So we have 17 point defects in crystals that contain lithium. For each, the table shows the distance to the site's neighbours and change in volume per atom, calculated with SevenNet-l3i5. The code was SevenNet.

| crystal | crystal structure | defect | mean distance to neighbours (Å) | change in volume (%) |
|---|---|---|---|---|
| Li4SiO4 | P-1 | N-doped, cell of 36 atoms | 1.74 | 1.0 |
| Li2Cr3TeO8 | R-3m | W-doped, cell of 28 atoms | 2.03 | 5.4 |
| LiFeP | P4/nmm | 25% Cd | 2.85 | 3.7 |
| Li2HfWO6 | R3 | Pt-doped, cell of 40 atoms | 2.11 | 2.2 |
| LiBeAs | P4/nmm | P-doped, cell of 24 atoms | 2.20 | -1.1 |
| LiLa2FeO6 | R-3 | S-doped, cell of 40 atoms | 2.16 | 4.2 |
| Li3Au | Fm-3m | Ag-doped, cell of 32 atoms | 2.75 | 0.9 |
| Li2ZrMoO6 | R3 | Co-doped, cell of 40 atoms | 2.05 | 0.9 |
| LiLaSO | P4/nmm | 12.5% Hf | 2.06 | -2.3 |
| RbLi2H3 | P-3m1 | 25% Mg | 2.20 | 2.1 |
| Li2PtSb | F-43m | Bi-doped, cell of 32 atoms | 2.85 | 0.9 |
| LiBiF6 | R-3 | Hf-doped, cell of 32 atoms | 2.02 | 0.2 |
| Li2CdPb | Heusler | Al-doped, cell of 32 atoms | 2.96 | -0.7 |
| Li3AsO4 | Pmn2_1 | F-doped, cell of 32 atoms | 1.89 | 1.6 |
| LiV2O5 | Pnma | Mo-doped, cell of 32 atoms | 1.77 | 1.6 |
| Li2TaNbO6 | R3 | Co-doped, cell of 40 atoms | 2.17 | 0.5 |
| NaLiN2O6 | R-3 | Ca-doped, cell of 40 atoms | 2.33 | 3.0 |

In this set of crystals, the change in volume per atom and the distance to the site's neighbours don't show a clear connection. For the change in volume per atom, the two ends are W-doped Li2Cr3TeO8 at 5.4 % and LiLaSO with 12.5% Hf at -2.3 %.